### Table of band gaps for crystals that contain chlorine

The band gaps in this table belong to 7 crystals that contain chlorine and result from calculations with PBE in CP2K 2026.2. You start from structures that were already relaxed with PBEsol. The mean atomic mass is not a result of the calculations. It follows directly from the formula. The results do not show whether all of these crystals can be made. Some are known only from calculations.

| crystal | structure | band gap (eV) | mean atomic mass (u) |
|---|---|---|---|
| KLiWCl6 | F-43m | 0.000 | 49.18 |
| RbZr2PCl6 | P4/mmm | 0.000 | 51.16 |
| LaCeCl6 | P-6 | 1.851 | 61.47 |
| Na6ICl5 | Cmmm | 4.593 | 36.84 |
| PbHCl | P6_3/mmc | 0.000 | 81.22 |
| NaCl | rock salt | 5.170 | 29.22 |
| NaH2ClO | Cmcm | 5.192 | 15.29 |

Averaged over the 3 crystals that contain sodium, the band gap comes to 4.985 eV. The other crystals give a mean of 0.463 eV. Sort the table by band gap, and the mean atomic mass mostly decreases along it. The tendency breaks for LaCeCl6 and KLiWCl6. With 1.851 eV against 0.000 eV, the band gap of LaCeCl6 is larger, yet its mean atomic mass (61.47 u) is higher than that of KLiWCl6 (49.18 u).